Density, lattice parameter c and volume per atom for a set of crystals of space group P6/mmm

Below are 6 crystals of space group P6/mmm with their density, lattice parameter c and volume per atom, all calculated with BLYP using SIESTA.

| crystal | density (g/cm³) | c (Å) | volume per atom (Å³) |
|---|---|---|---|
| VB2 | 4.880 | 3.11 | 8.229 |
| TiB2 | 4.330 | 3.29 | 8.882 |
| HfB2 | 10.736 | 3.56 | 10.318 |
| ZrB2 | 5.854 | 3.61 | 10.670 |
| WO3 | 6.145 | 3.86 | 15.662 |
| YMg2 | 2.828 | 3.38 | 26.918 |

The largest volume per atom belongs to YMg2, at 26.918 Å³, and the smallest volume per atom to VB2, at 8.229 Å³. Crystals with a larger lattice parameter c mostly have a larger volume per atom. The tendency does not hold for ZrB2 against YMg2. With a lattice parameter c of 3.61 Å against 3.38 Å, ZrB2 still has a volume per atom of 10.670 Å³, which is smaller than the 26.918 Å³ of YMg2. Across TiB2 8.882 Å³, ZrB2 10.670 Å³, HfB2 10.318 Å³, where one element moves down its group, the volume per atom shows no steady trend.